# Calculated band gap and elastic constant C44 for crystals of three elements

The table lists band gap and elastic constant C44 for 12 crystals of three elements. All values were calculated with LDA in VASP.

```
crystal          structure  band gap (eV)  C44 (GPa)
Fe3Co2Ni            P4/mmm          0.000        137
FeNiPt2             P4/mmm          0.000        135
Ca2MgO3              P-3m1          3.840         97
GeSnO3    cubic perovskite          1.735         61
Li2AlAg            Heusler          0.000         60
ScGaN2                P3m1          2.310         55
Ti3NiSi8             Pm-3m          0.000         50
Ga2CS                 P3m1          1.081         38
SrAgAs            P6_3/mmc          0.000         33
ZnCdSe2              P-4m2          0.704         31
MgZnSe2               P3m1          1.584         16
YTaO4                I-4m2          2.533          5
```

Fe3Co2Ni has the highest elastic constant C44 in the table, 137 GPa. YTaO4 has the lowest, 5 GPa. Here the elastic constant C44 varies without a clear connection to the band gap. Split the table into the 3 crystals that contain nickel and the rest. The mean elastic constant C44 is 107 GPa in the first group and 44 GPa in the second.

Measured band gaps are usually larger than those calculated with LDA.